For each of 16 sulfur interstitials in crystals that contain sulfur, the defect formation energy and maximum shift of a host atom given in the table were obtained from MACE-MPA-0 calculations carried out with MACE.

```
crystal    crystal structure                                                                    defect  defect formation energy (eV)  max. shift of a host atom (Å)
GaInCu2S4                I-4                                          S interstitial, cell of 33 atoms                           1.8                          0.877
Cd5Te4S                  R3m                                          S interstitial, cell of 31 atoms                           0.6                          1.035
NaS                 P6_3/mmc  S interstitial, +1% biaxial strain in the (0001) plane, cell of 33 atoms                           2.4                          1.331
Zn4Te2SeS              P-42m                                          S interstitial, cell of 33 atoms                           0.9                          1.053
Sn2TeS3                 Ima2                                          S interstitial, cell of 25 atoms                           0.8                          0.972
Cr2FeS4               spinel                                          S interstitial, cell of 29 atoms                           1.2                          1.130
CrCuS2                   R3m                                          S interstitial, cell of 29 atoms                           1.8                          0.628
Li2S                  I4/mmm   S interstitial, −1% biaxial strain in the (001) plane, cell of 49 atoms                           1.7                          1.010
GaInS3                   R3c                                          S interstitial, cell of 31 atoms                           1.0                          0.650
MgSnS2                  Pmmm                                          S interstitial, cell of 25 atoms                           1.4                          0.614
KLuS2                   R-3m                                          S interstitial, cell of 29 atoms                           1.5                          1.037
NaLuS2                  R-3m                                          S interstitial, cell of 29 atoms                           1.6                          1.020
Au2S                   Pn-3m                                          S interstitial, cell of 25 atoms                           1.9                          0.624
CdS                    I-4m2   S interstitial, +2% biaxial strain in the (001) plane, cell of 33 atoms                           2.7                          1.105
ZnGa2S4                  I-4                                          S interstitial, cell of 36 atoms                           1.9                          1.204
Cd4SeS3                 P3m1                                          S interstitial, cell of 33 atoms                           1.4                          1.196
```

No consistent tendency in the maximum shift of a host atom can be read from the defect formation energy for this set of crystals. Among the crystals in the table, the S interstitial in NaS has the largest maximum shift of a host atom, at 1.331 Å, and the S interstitial in MgSnS2 has the smallest maximum shift of a host atom, at 0.614 Å.